## Hydrogen interstitials: computed maximum gap near the Fermi level and defect formation energy

Each row is one of 7 hydrogen interstitials. The columns hold the maximum gap near the Fermi level and defect formation energy. We calculated them in Quantum ESPRESSO with PBEsol.

| crystal | crystal structure | defect | max. gap near the Fermi level (eV) | defect formation energy (eV) |
|---|---|---|---|---|
| Sc2AlInO6 | R3 | H interstitial, cell of 41 atoms | 3.376 | 2.151 |
| Si2GeO6 | C2 | H interstitial, cell of 37 atoms | 2.654 | 1.709 |
| SiGeSn2O8 | Cmmm | H interstitial, cell of 25 atoms | 1.518 | 0.973 |
| InGaZnO4 | R3m | H interstitial, cell of 29 atoms | 1.155 | 0.936 |
| HfSiC2 | R3m | H interstitial, cell of 29 atoms | 1.169 | 0.584 |
| Mg3TeC | Pm-3m | H interstitial, cell of 36 atoms | 0.732 | 0.550 |
| RbMnSb | P4/nmm | H interstitial, −1.5% biaxial strain in the (001) plane, cell of 25 atoms | 0.334 | 0.406 |

The H interstitial in Sc2AlInO6 has the highest defect formation energy in the table, at 2.151 eV. The H interstitial in RbMnSb has the lowest defect formation energy, at 0.406 eV. In most cases a higher defect formation energy goes with a larger maximum gap near the Fermi level.

Compare the H interstitial in InGaZnO4 with the H interstitial in HfSiC2. The defect formation energy is 0.936 eV for the H interstitial in InGaZnO4 and 0.584 eV for the H interstitial in HfSiC2. By the tendency, you would expect the opposite of what we find: the maximum gap near the Fermi level of the H interstitial in InGaZnO4 is smaller, 1.155 eV against 1.169 eV. The mean defect formation energy is 1.442 eV for the 4 crystals that contain oxygen. It is 0.513 eV for all the others.

The defects are neutral. Their energies are for atoms exchanged with the pure elements.